# Density, formation energy and volume per atom for crystals that contain lanthanum

The density, formation energy and volume per atom given below for 7 crystals that contain lanthanum were obtained from PBEsol+D3(BJ) calculations performed with SIESTA 5.4.2.

| crystal | structure | density (g/cm³) | formation energy (eV/atom) | volume per atom (Å³) |
|---|---|---|---|---|
| LaLuO3 | P2_1/m | 8.64 | -3.7444 | 13.91 |
| LaOF | R-3m | 6.26 | -3.9980 | 15.38 |
| LaAgF4 | R-3m | 5.72 | -3.0856 | 15.61 |
| RbLaF4 | R-3m | 4.56 | -3.8759 | 18.23 |
| Cs2NaLaBr4Cl2 | I4/mmm | 3.99 | -2.3157 | 34.02 |
| Cs2NaLaCl6 | Fm-3m | 3.45 | -2.4474 | 30.86 |
| Na2La2NCl5 | I4/mmm | 3.29 | -1.8487 | 25.96 |

In most cases, a crystal whose formation energy is higher has a density that is lower. A comparison of LaLuO3 and LaOF runs against this tendency. LaLuO3 has the higher formation energy of the two (-3.7444 eV/atom against -3.9980 eV/atom), while its density (8.64 g/cm³) is higher than that of LaOF (6.26 g/cm³). Taking the 3 entries that contain chlorine separately, we obtain a mean formation energy of -2.2039 eV/atom, against -3.6760 eV/atom for the rest of the table.